**Calculated lattice parameter a and lattice parameter b for crystals of space group Aem2 that contain selenium**

In the following table, 7 crystals of space group Aem2 that contain selenium are compared by their lattice parameter a and lattice parameter b. These values come from calculations with PBEsol in GPAW 26.7.0.

```json
[
  {"crystal": "CdAg2SnSe4", "a (Å)": 8.475, "b (Å)": 8.603},
  {"crystal": "CdCu2SnTeSe3", "a (Å)": 8.361, "b (Å)": 8.338},
  {"crystal": "ZnIn2Se4", "a (Å)": 8.021, "b (Å)": 8.029},
  {"crystal": "CdAg2GeSe4", "a (Å)": 8.434, "b (Å)": 8.438},
  {"crystal": "ZnGa2Se4", "a (Å)": 7.792, "b (Å)": 7.789},
  {"crystal": "ZnCu2GeSe4", "a (Å)": 7.879, "b (Å)": 7.884},
  {"crystal": "GaInHgSe4", "a (Å)": 8.080, "b (Å)": 7.995}
]
```

The largest lattice parameter a is found for CdAg2SnSe4 and the smallest for ZnGa2Se4, with values of 8.475 Å and 7.792 Å. On the whole, the lattice parameter a tends to be larger where the lattice parameter b is larger. An exception is ZnIn2Se4: its lattice parameter b is larger than that of GaInHgSe4 (8.029 Å against 7.995 Å), yet its lattice parameter a is smaller (8.021 Å against 8.080 Å). The mean lattice parameter a is 8.423 Å for the 3 crystals that contain cadmium and 7.943 Å for the others.